For 15 crystals that contain niobium, we collect here the density of states near the Fermi level and minimum optical phonon frequency as calculated with rVV10 using the unnamed code.

```
crystal,DOS within 0.2 eV of the Fermi level (states/eV per atom),min. optical phonon at Γ (cm⁻¹)
NbSbSe4 (P-6m2),0.8,10.2
NbFeTe2Se2 (P-6m2),0.9,14.2
NbFeS4 (P-6m2),0.7,19.3
NbFeSe2S2 (P-6m2),0.7,19.3
NbWSe4 (P-6m2),0.5,20.1
NbTeS (P-6m2),1.2,20.5
NbRuS4 (P-6m2),0.8,24.1
NbSn2S6 (P-3m1),0.3,24.5
NbVS4 (P-6m2),0.6,24.8
TaNbS4 (P-6m2),0.9,28.9
NbSnSe2S2 (P-3m1),0.4,30.2
TiNbSe (P4/nmm),0.7,59.4
NbTe2 (R3m),1.0,92.5
Nb3SeS5 (R3),0.6,92.6
NbSe2 (R3m),1.0,123.2
```

Of all entries, NbSe2 shows the highest minimum optical phonon frequency, 123.2 cm⁻¹, and NbSbSe4 the lowest, 10.2 cm⁻¹. We find no consistent pattern linking the density of states near the Fermi level to the minimum optical phonon frequency in this table.